**Point defects in crystals that contain oxygen: gap between filled and empty levels and maximum atomic spin moment**

The table lists 7 point defects in crystals that contain oxygen with their gap between filled and empty levels and maximum atomic spin moment, calculated with PBE in CP2K 2026.2. The calculations used structures previously relaxed with PBEsol.

```
crystal     crystal structure                                             defect  gap between filled and empty levels (eV)  max. spin moment of an atom (μB)
MgZn3O4                    Pm                         Ni-doped, cell of 32 atoms                                      0.00                             1.623
Si3CO8                     C2                   H interstitial, cell of 25 atoms                                      1.91                             0.753
Cr3AlCl4O4                  –  Cr vacancy (6-fold site), sheet, cell of 23 atoms                                      0.08                             2.699
Ga4SiSnO10               Amm2                                              10% N                                      0.37                             0.881
AlGaO3                     Cm                                            5.56% N                                      1.30                             0.928
SiO2                     Ima2                                            4.17% N                                      1.10                             0.820
Ta2O5                    Pbam                         As-doped, cell of 28 atoms                                      1.05                             0.896
```

Of all entries, the gap between filled and empty levels is largest for the H interstitial in Si3CO8, at 1.91 eV, and smallest for Ni-doped MgZn3O4, at 0.00 eV. Where the maximum atomic spin moment is larger, the gap between filled and empty levels is mostly smaller. AlGaO3 with 5.56% N and Ga4SiSnO10 with 10% N run against this. AlGaO3 with 5.56% N has the larger maximum atomic spin moment (0.928 μB against 0.881 μB), but its gap between filled and empty levels, 1.30 eV, is larger than the 0.37 eV of Ga4SiSnO10 with 10% N.